Bulk modulus, shear modulus and elastic constant C33 of crystals of two elements

The table lists the bulk modulus, shear modulus and elastic constant C33 of 12 crystals of two elements, calculated with PBEsol+D3(BJ) in SIESTA 5.4.2.

| crystal | structure | bulk modulus (GPa) | shear modulus (GPa) | C33 (GPa) |
|---|---|---|---|---|
| SiC | wurtzite | 224.5 | 185.25 | 556 |
| SiC | P6_3mc | 224.7 | 186.94 | 555 |
| Al2O3 | R-3c | 242.8 | 158.57 | 466 |
| GeC | wurtzite | 175.8 | 147.52 | 446 |
| GaN | wurtzite | 183.9 | 100.91 | 373 |
| GaP | wurtzite | 86.3 | 51.21 | 188 |
| GaAs | wurtzite | 71.3 | 42.16 | 157 |
| InP | wurtzite | 69.3 | 31.59 | 134 |
| ZnTe | wurtzite | 54.3 | 19.92 | 97 |
| HgTe | wurtzite | 51.6 | 10.63 | 80 |
| CdTe | wurtzite | 46.1 | 11.66 | 73 |
| InSe | R3m | 34.5 | 17.38 | 50 |

Of all entries, the elastic constant C33 of SiC (wurtzite) was highest (556 GPa), and that of InSe was lowest (50 GPa). Crystals with a higher elastic constant C33 mostly had a higher shear modulus as well. Against this tendency, the shear modulus of HgTe (10.63 GPa) was lower than that of InSe (17.38 GPa), even though its elastic constant C33 was higher (80 GPa against 50 GPa). The 3 crystals that contain carbon had a mean elastic constant C33 of 519 GPa, the others one of 180 GPa. For GaN 373 GPa, GaP 188 GPa, GaAs 157 GPa, in which one element moved down its group, the elastic constant C33 went down at every step.